For 12 films with (110) faces, the work function and density of states near the Fermi level were calculated with PBE using SIESTA. The results are given in the table below. These calculations were performed on structures previously relaxed with PBEsol.

```
crystal        crystal structure    film  work function (eV)  DOS within 0.2 eV of the Fermi level (states/eV per atom)
Ti(110)                      fcc   5.7 Å                2.65                                                      1.853
VRuSi(110)          half-Heusler  10.0 Å                3.82                                                      1.080
TiNb(110)               I4_1/amd   6.8 Å                3.97                                                      1.580
FeRu2Sn(110)             Heusler   6.5 Å                4.35                                                      1.025
Rh(110)                      fcc  13.4 Å                4.38                                                      1.525
AlNi(110)              CsCl type  16.2 Å                4.56                                                      0.483
CoSi2(110)              fluorite   3.8 Å                4.57                                                      0.638
Al2CoRu(110)              P4/mmm   8.2 Å                4.60                                                      0.937
Fe(110)                      bcc   5.9 Å                4.64                                                      1.003
Al5Ni4Pt(110)             P4/mmm   4.1 Å                4.64                                                      0.708
PdPt3Mo2(110)               Pmm2   6.7 Å                4.97                                                      0.825
IrO2(110)                   Pa-3   6.9 Å                5.06                                                      0.603
```

The highest density of states near the Fermi level in the set belonged to Ti(110), at 1.853 states/eV per atom, while AlNi(110) had the lowest density of states near the Fermi level, at 0.483 states/eV per atom. The work function tended to be smaller where the density of states near the Fermi level was higher, with some exceptions.

An exception was PdPt3Mo2(110), whose density of states near the Fermi level of 0.825 states/eV per atom exceeded the 0.483 states/eV per atom of AlNi(110), while its work function of 4.97 eV was larger than the 4.56 eV of AlNi(110). Fe(110) and CoSi2(110) were also an exception: Fe(110) had the higher density of states near the Fermi level (1.003 states/eV per atom against 0.638 states/eV per atom), yet its work function was larger than that of CoSi2(110) (4.64 eV against 4.57 eV). Averaged over the 3 crystals that contain aluminium, the density of states near the Fermi level was 0.709 states/eV per atom, whereas the average over the rest was 1.126 states/eV per atom.